### Electron affinity, surface energy and minimum direct gap of films that contain tin

The table lists the electron affinity, surface energy and minimum direct gap of 8 films that contain tin, calculated with PBEsol in GPAW 26.7.0 with local orbitals.

| crystal | crystal structure | film | electron affinity (eV) | surface energy (J/m²) | minimum direct gap (eV) |
|---|---|---|---|---|---|
| SnTe(001) | rock salt | 9.4 Å | 3.8 | 0.340 | 0.2 |
| SnSiO4(010) | Pc | 16.0 Å | 5.4 | 0.686 | 2.8 |
| Sn2SeS(11-20) | R-3m | 4.1 Å | 3.5 | 0.297 | 1.4 |
| SnF2(111) | fluorite | 13.4 Å | 2.0 | 0.231 | 3.5 |
| Sn2PbO3(010) | P2_1/m | 7.9 Å | 3.4 | 0.596 | 1.5 |
| GeSnTe2(010) | Cm | 4.3 Å | 3.8 | 0.331 | 0.7 |
| GeSnSeS(11-20) | R3m | 6.0 Å | 3.9 | 0.538 | 0.6 |
| SiSnC(11-20) | P3m1 | 3.6 Å | 4.0 | 1.283 | 1.2 |

- Of the crystals listed, SiSnC(11-20) has the highest surface energy, at 1.283 J/m², and SnF2(111) the lowest, at 0.231 J/m².
- In most cases, a crystal with a higher surface energy also has a larger electron affinity.
- Sn2PbO3(010) runs against this: its surface energy is higher than that of GeSnTe2(010) (0.596 J/m² against 0.331 J/m²), yet its electron affinity is smaller (3.4 eV against 3.8 eV).